The table below holds calculated values of volume per atom and minimum direct gap for 14 crystals of three elements. All of them come from PBE runs in VASP 6.6.1.

```
crystal	volume per atom (Å³)	minimum direct gap (eV)
GaHO2 (P2_13)	7.8	2.44
ZrTiO4 (P4/mmm)	10.3	1.42
HfSi2N4 (I-42d)	10.6	3.25
BePdF6 (R-3)	10.6	1.51
Al3In5O12 (P1)	10.9	1.86
Lu2SiO5 (P2_1/c)	12.4	4.82
WTeO6 (P4mm)	13.9	0.95
ZrHf3O8 (Cm)	14.8	4.91
Li5PO (F-43m)	14.9	0.62
NaReO4 (I4_1/a)	15.0	3.59
Ba3Zr2O7 (I4/mmm)	16.3	3.27
NbTlC2 (P6_3mc)	16.7	0.46
CsSn2Cl5 (I4/mcm)	32.9	3.17
CsAuI3 (I4/mmm)	44.8	0.81
```

Knowing the volume per atom tells us little about the minimum direct gap here. The volume per atom ranges from 7.8 Å³ for GaHO2 to 44.8 Å³ for CsAuI3. The 9 crystals that contain oxygen have a mean volume per atom of 12.9 Å³, the others one of 23.1 Å³.